Calculated values of band gap and effective hole mass are given below for 13 crystals that contain selenium. All were obtained with rev-vdW-DF2 in CP2K 2026.2. The geometries were taken from an earlier relaxation with PBE+D3(BJ).

| crystal | structure | band gap (eV) | hole mass (mₑ) |
|---|---|---|---|
| Cu2WSe2S2 | Fmm2 | 1.2 | 0.68 |
| Ga4SeS3 | P-6m2 | 1.1 | 0.31 |
| WSeS | P6_3mc | 0.8 | 0.71 |
| W4Te3Se5 | Cm | 0.7 | 0.93 |
| HfSn3SeS7 | P3m1 | 0.6 | 0.52 |
| ZrHf2Se2S4 | C2/m | 0.6 | 0.54 |
| ZrHfSeS3 | Pm | 0.6 | 0.60 |
| ZnSnSe2 | R3m | 0.4 | 0.25 |
| ZrHf2Se4S2 | Cm | 0.4 | 0.33 |
| ZrHfSn2Se2S6 | P3m1 | 0.4 | 0.30 |
| HfSe2 | CdI2 type | 0.3 | 0.37 |
| ScSb3Te3Se3 | R3m | 0.3 | 0.10 |
| In3Se2S | Cm | 0.3 | 0.12 |

Crystals with a larger band gap tend to have a larger effective hole mass as well, though not without exceptions. The tendency does not hold for Ga4SeS3 compared with ZrHf2Se2S4. With band gap values of 1.1 eV and 0.6 eV, their effective hole masses are 0.31 mₑ and 0.54 mₑ, so the effective hole mass of Ga4SeS3 is smaller. Another exception is given by ZnSnSe2 and HfSe2. Although ZnSnSe2 has a larger band gap than HfSe2, 0.4 eV versus 0.3 eV, an effective hole mass of 0.25 mₑ is computed for it, which is smaller than the 0.37 mₑ of HfSe2. If the table is divided, the 3 crystals that contain tungsten give a mean effective hole mass of 0.77 mₑ, and the others give 0.34 mₑ. Whether each of these crystals can actually be made is not established by such calculations, and some exist only on paper.